For 15 crystals that contain carbon, the density and volume per atom below were calculated with r2SCAN+rVV10 in VASP. Mean atomic masses are taken from the formula and were not calculated.

```
crystal         structure  mean atomic mass (u)  density (g/cm³)  volume per atom (Å³)
Ta3C2                R-3m                 113.4             14.8                12.705
Ge3Sn2Pb4C3          P3m1                 110.0              7.9                23.231
GePb2C2               R3m                 102.2              9.0                18.788
Ta2VC3                P-6                  74.8             11.1                11.144
Ta2Nb2MoC5           R-3m                  70.4             10.6                10.985
SiSn2C                R3m                  69.4              5.8                19.878
Si4Sn3C                Pm                  60.1              4.6                21.832
Si4GePb2C5           P3m1                  55.0              6.3                14.386
HfSi3Ge2C2           P3m1                  54.0              6.0                14.917
Ta2Si4GeC5           P3m1                  50.6              6.7                12.448
Zn2C         antifluorite                  47.6              6.9                11.379
Fe8CN               Fm-3m                  47.3              7.2                10.978
Cr2GaC           P6_3/mmc                  46.4              7.1                10.809
Si2GeC3              P3m1                  27.5              3.9                11.617
SiC                  P3m1                  20.0              3.0                10.976
```

As a rule, a higher density goes with a higher mean atomic mass in this table. One exception: Fe8CN has a higher density than SiSn2C (7.2 g/cm³ against 5.8 g/cm³), while its mean atomic mass is lower (47.3 u against 69.4 u).

SiSn2C has heavier atoms than Fe8CN but is still less dense. The cause is the larger room each atom of SiSn2C takes up, 19.878 Å³ compared with 10.978 Å³. Averaged over the 4 crystals that contain tantalum, the density is 10.8 g/cm³. The remaining crystals average 6.2 g/cm³. That a crystal appears here does not mean it can be made. Some exist only on paper, and these calculations do not decide the question.